Results for crystals that contain titanium: mean nearest-neighbour distances

The table below lists the mean nearest-neighbour distances of 10 crystals that contain titanium, which we calculate with PET-OMat-S in UPET. The column for mean atomic mass comes from the formula alone and not from the calculations.

| crystal | structure | mean atomic mass (u) | mean nearest-neighbour distance (Å) |
|---|---|---|---|
| TiTaV2O8 | P2/m | 38 | 1.971 |
| Ti4Mo2BN | P-3m1 | 51 | 2.320 |
| Ti3Hg | Pm-3n | 86 | 2.676 |
| Ti3Rh | Cu3Au type | 62 | 2.827 |
| LaTi2BiO6 | R32 | 54 | 2.106 |
| TiVSiGe | Pmmn | 50 | 2.528 |
| Ti2WN3 | P-3m1 | 54 | 2.128 |
| Ti3NbO8 | C2/m | 30 | 1.990 |
| Zr3TiO8 | I-42m | 37 | 1.992 |
| TiSiO4 | C2 | 23 | 1.674 |

The mean atomic mass and the mean nearest-neighbour distance largely go together: a higher mean atomic mass usually comes with a larger mean nearest-neighbour distance. LaTi2BiO6 and TiVSiGe go against this tendency: LaTi2BiO6 has the higher mean atomic mass (54 u against 50 u), yet its mean nearest-neighbour distance is smaller (2.106 Å against 2.528 Å). The mean nearest-neighbour distance is largest for Ti3Rh, at 2.827 Å, and smallest for TiSiO4, at 1.674 Å.

Not every crystal here is known to exist outside of calculations, and this kind of calculation cannot settle whether it can be made.